A table of distance to the site's neighbours and density of states near the Fermi level for point defects in crystals that contain copper

Each row is one of 15 point defects in crystals that contain copper, and the columns give its distance to the site's neighbours and density of states near the Fermi level as calculated with PBE using GPAW 26.7.0.

| crystal | crystal structure | defect | mean distance to neighbours (Å) | DOS within 0.4 eV of the Fermi level (states/eV per atom) |
|---|---|---|---|---|
| Ca3ZnCu2O6 | P2/m | 16.7% N | 1.76 | 0.26 |
| ZnAl4Cu | I422 | Cd-doped, cell of 24 atoms | 2.78 | 0.28 |
| CuAu3 | P4/mmm | Pd-doped, +1.5% biaxial strain in the (001) plane, cell of 32 atoms | 2.85 | 0.29 |
| MgAl2Cu | Cmcm | 25% Ni | 2.56 | 0.31 |
| LaCu2Sn2 | P4/nmm | 25% Sb | 2.63 | 0.31 |
| Ga3CoCu | P3m1 | Ir-doped, cell of 30 atoms | 2.64 | 0.33 |
| Al2Cu | I4/mcm | Cd-doped, cell of 24 atoms | 3.01 | 0.36 |
| Al4CuRu | R-3m | 25% Zn | 2.62 | 0.40 |
| Al4CuRh | I422 | Cd-doped, cell of 24 atoms | 3.04 | 0.42 |
| ZrCdCu2 | Heusler | Pd-doped, cell of 32 atoms | 2.81 | 0.44 |
| CuS2 | Pa-3 | 12.5% Te | 2.40 | 0.52 |
| CsCu4As3 | P4/mmm | Se-doped, cell of 32 atoms | 2.60 | 0.53 |
| CuO | P4_2/mmc | 6.25% Cl, +1% biaxial strain in the (001) plane | 2.25 | 0.60 |
| ZnCuS2 | P3m1 | 25% P, +2% biaxial strain in the (0001) plane | 2.36 | 0.67 |
| Cu3Pt2Ir | P3m1 | 25% Ga | 2.67 | 0.76 |

Knowing the distance to the site's neighbours of a crystal here tells you little about its density of states near the Fermi level. Among these crystals, Ca3ZnCu2O6 with 16.7% N has the smallest distance to the site's neighbours (1.76 Å) and Cd-doped Al4CuRh the largest (3.04 Å). The 3 crystals that contain zinc have a mean distance to the site's neighbours of 2.30 Å, the others one of 2.67 Å.